## Calculated maximum zone-centre phonon frequency without LO shift, Debye temperature and lattice thermal conductivity at 300 K for crystals of space group P3m1

Below are calculated maximum zone-centre phonon frequency without LO shift, Debye temperature and lattice thermal conductivity at 300 K for 6 crystals of space group P3m1. Method: PBEsol, program: unnamed code.

```
crystal      max. phonon at Γ, no LO shift (cm⁻¹)  elastic Debye temperature (K)  lattice thermal conductivity at 300 K (W/(m K))
Hg6SeS5                                    279.41                          159.9                                             0.82
MgHg2Te3                                   246.49                          143.7                                             1.71
Zn3Hg3Se2S4                                323.57                          212.6                                             1.77
AlIn5As2P4                                 445.97                          280.8                                            10.91
Si7Ge5                                     482.38                          473.0                                            45.08
GaB2SbAs2                                  650.97                          442.5                                            46.08
```

Of all the crystals here, MgHg2Te3 has the lowest maximum zone-centre phonon frequency without LO shift, 246.49 cm⁻¹, and GaB2SbAs2 the highest, 650.97 cm⁻¹. Maximum zone-centre phonon frequency without LO shift and lattice thermal conductivity at 300 K tend to move together here. The crystals with a higher maximum zone-centre phonon frequency without LO shift mostly show a higher lattice thermal conductivity at 300 K. This does not hold for Hg6SeS5 and MgHg2Te3, though: the maximum zone-centre phonon frequency without LO shift of Hg6SeS5 is higher (279.41 cm⁻¹ compared with 246.49 cm⁻¹), yet its lattice thermal conductivity at 300 K is lower than that of MgHg2Te3 (0.82 W/(m K) compared with 1.71 W/(m K)).